## Results on band gap, effective electron mass and effective hole mass for crystals of three elements

For 7 crystals of three elements, the band gap, effective electron mass and effective hole mass have been calculated with PBE, using GPAW. The results are collected in the table below. Before the present calculations, r2SCAN had been used to relax the crystal structures.

```
crystal   structure  band gap (eV)  electron mass (mₑ)  hole mass (mₑ)
NaBrO3          R3m           3.52                 0.6           1.021
Ca2SO        P4/mmm           2.33                 0.4           0.764
Cs3AuSe    P6_3/mmc           1.83                 0.6           2.898
Al2Hg3S6         R3           1.14                 0.2           0.636
GaAl3As4         Cm           1.11                 0.1           0.236
CaAl2C2       P-3m1           0.80                 0.4           0.475
Ga2HgS4        Ama2           0.66                 0.2           0.466
```

The largest band gap in the table belongs to NaBrO3 (3.52 eV), the smallest to Ga2HgS4 (0.66 eV). Where the band gap is larger, the effective hole mass is usually larger too. The comparison of NaBrO3 with Cs3AuSe runs against this tendency. Although the band gap of NaBrO3 is larger, at 3.52 eV compared with 1.83 eV, its effective hole mass of 1.021 mₑ is smaller than the 2.898 mₑ of Cs3AuSe. Taking separately the 3 crystals that contain aluminium, one obtains a mean band gap of 1.02 eV. The other crystals give a mean of 2.08 eV.

The band gaps reported here, calculated with PBE, are usually smaller than measured values.